Density, volume per atom and minimum direct gap of crystals with the rock-salt structure

Below are 14 crystals with the rock-salt structure with their density, volume per atom and minimum direct gap, calculated with rev-vdW-DF2 using CP2K. The mean atomic mass is not a calculated result. It follows from the formula.

```
crystal,density (g/cm³),volume per atom (Å³),minimum direct gap (eV),mean atomic mass (u)
SnTe,6.06,33.77,0.182,123.16
PbSe,7.82,30.37,0.346,143.09
BaTe,5.05,43.56,1.878,132.47
CsH,3.46,32.11,2.196,66.96
SrTe,4.78,37.40,2.389,107.61
CaTe,4.33,32.13,2.572,83.84
SrSe,4.47,30.96,2.674,83.30
RbH,2.69,26.68,2.853,43.24
CaSe,3.82,25.90,2.908,59.52
KH,1.49,22.31,3.425,20.05
SrO,4.91,17.53,3.489,51.81
NaBr,3.25,26.30,4.039,51.45
AlN,4.05,8.40,5.471,20.49
LiCl,2.10,16.76,6.316,21.20
```

The range of volume per atom runs from 8.40 Å³ for AlN up to 43.56 Å³ for BaTe. Crystals with a larger minimum direct gap tend to have a smaller volume per atom. SrTe and PbSe go against this. SrTe has the larger minimum direct gap (2.389 eV against 0.346 eV), yet its volume per atom is larger (37.40 Å³ against 30.37 Å³).